## Computed densities of states near the Fermi level of selected crystals of two elements

The following densities of states near the Fermi level of 9 crystals of two elements come from calculations I ran in ABINIT 10.8.3 with revPBE. The crystal structures were relaxed beforehand with PBE. Note on the table: the mean atomic mass is taken from the formula and is not a calculated quantity.

```
crystal  structure  mean atomic mass (u)  DOS within 0.2 eV of the Fermi level (states/eV per atom)
TiC       P6_3/mmc                    30                                                       0.13
ZnPt        P4/mmm                   130                                                       0.22
SiSn         P-3m1                    73                                                       0.30
BAs      NiAs type                    43                                                       0.32
BaSi2     I4_1/amd                    64                                                       0.34
BAs      rock salt                    43                                                       0.39
CaSi          Cmcm                    34                                                       0.44
ZrHf       WC type                   135                                                       0.90
TiCo     CsCl type                    53                                                       1.46
```

Sorting by mean atomic mass does not bring the density of states near the Fermi level into any clear order. The density of states near the Fermi level is highest for TiCo and lowest for TiC.